### Calculated volume per atom and density for crystals that contain nitrogen

The values in the following table, the volume per atom and density of 15 crystals that contain nitrogen, were obtained from PBE calculations in VASP. Only the mean atomic mass is not a calculated result. It is obtained from the formula.

| crystal | structure | volume per atom (Å³) | mean atomic mass (u) | density (g/cm³) |
|---|---|---|---|---|
| Mg2AlCoC6N6 | Fm-3m | 16.08 | 18 | 1.9 |
| Al2BN | R-3m | 11.95 | 20 | 2.7 |
| AlN | P3m1 | 10.64 | 20 | 3.2 |
| MgSiN | P-6m2 | 14.52 | 22 | 2.5 |
| Si3N2 | P-1 | 13.48 | 22 | 2.8 |
| SnAs2H4N2 | C2/m | 13.29 | 33 | 4.2 |
| MgGe2N3 | P3m1 | 12.79 | 35 | 4.6 |
| Zr2BN3 | Amm2 | 10.93 | 39 | 6.0 |
| LaAl3N2 | I4mm | 16.11 | 41 | 4.3 |
| Ca2Zr2N | I4/mmm | 30.07 | 55 | 3.1 |
| CaZr3N2 | R-3m | 20.61 | 57 | 4.6 |
| Ge4N | P4/mmm | 17.83 | 61 | 5.7 |
| Mo4N | P-43m | 14.92 | 80 | 8.9 |
| GaIn3Sb2N2 | P4mm | 27.00 | 86 | 5.3 |
| BBi4N3 | Pm-3m | 17.20 | 111 | 10.7 |

On the whole, the volume per atom is larger where the mean atomic mass is higher, although the rule is not strict. One exception is Zr2BN3, which has a higher mean atomic mass than Mg2AlCoC6N6 (39 u against 18 u) but a smaller volume per atom (10.93 Å³ against 16.08 Å³). Among these crystals, AlN has the smallest volume per atom, 10.64 Å³, and Ca2Zr2N the largest, 30.07 Å³.

PBE usually gives volumes slightly larger than measured, and so densities slightly too low.